## Summary of computed lattice parameter a and density for crystals of space group Fm-3m that contain chlorine

The table lists the lattice parameter a and density of 16 crystals of space group Fm-3m that contain chlorine, calculated with PET-OMAD-S in UPET 0.3.1. The mean atomic mass in the table was obtained from the chemical formula and was not a result of the calculations.

```
crystal     mean atomic mass (u)    a (Å)  density (g/cm³)
TiNbCl6                       44   9.5311            2.712
Rb2SeCl6                      51   9.9662            3.104
Rb2TeCl6                      57  10.2162            3.185
Cs2NaScCl6                    55  10.4197            3.208
Rb2SbCl6                      56  10.1164            3.242
K2TaCl6                       52   9.7854            3.345
Rb2PdCl6                      54   9.8628            3.393
K2PbClF6                      43   9.4493            3.423
Cs2GeCl6                      61  10.2091            3.440
Cs2LiLaCl6                    62  10.5956            3.486
Rb2InCuCl6                    56   9.9945            3.739
Cs2YAgCl6                     68  10.5695            3.799
Rb2PtCl6                      64   9.9122            3.947
Cs2CdPbCl6                    80  10.8102            4.197
CsTlCl3                       89  11.0333            4.388
Tl2SnCl6                      82   9.8808            5.096
```

On the whole, the mean atomic mass and the lattice parameter a rose together: crystals whose mean atomic mass was higher mostly also had a larger lattice parameter a. The trend was broken by Tl2SnCl6 and Cs2NaScCl6: although the mean atomic mass was higher for Tl2SnCl6 (82 u) than for Cs2NaScCl6 (55 u), the lattice parameter a of Tl2SnCl6 was smaller, at 9.8808 Å against 10.4197 Å. The 6 crystals that contain caesium had a mean lattice parameter a of 10.6062 Å, compared with 9.8715 Å for the remainder. Among these crystals, the lattice parameter a reached its maximum of 11.0333 Å for CsTlCl3 and its minimum of 9.4493 Å for K2PbClF6.